**Calculated substitution energy, maximum gap near the Fermi level and change in volume per atom of vanadium-doped crystals that contain oxygen**

The table lists the substitution energy, maximum gap near the Fermi level and change in volume per atom of 6 vanadium-doped crystals that contain oxygen, calculated with HSE06 in the unnamed code.

```
crystal   crystal structure                     defect  substitution energy (eV)  max. gap near the Fermi level (eV)  change in volume (%)
Ca2SnO4                Pbam  V-doped, cell of 28 atoms                     −2.59                                 3.7                −2.249
Nb2O5                  C2/c  V-doped, cell of 28 atoms                      1.81                                 3.8                −1.524
Ta2O5                  Cmmm  V-doped, cell of 28 atoms                      2.59                                 3.3                −1.384
CaTa4O11             P6_322  V-doped, cell of 32 atoms                      2.86                                 3.7                −1.072
MgMoO4                 C2/m  V-doped, cell of 24 atoms                      0.87                                 3.2                −1.030
GeO2                 P3_121  V-doped, cell of 27 atoms                     −2.29                                 2.9                 2.065
```

The largest change in volume per atom belongs to V-doped GeO2 (2.065 %), the smallest change in volume per atom to V-doped Ca2SnO4 (−2.249 %). A larger maximum gap near the Fermi level tends to go with a smaller change in volume per atom. The tendency fails for V-doped Nb2O5 compared with V-doped Ca2SnO4: maximum gap near the Fermi level 3.8 eV against 3.7 eV, yet change in volume per atom −1.524 % against −2.249 %, so its change in volume per atom is larger despite its larger maximum gap near the Fermi level.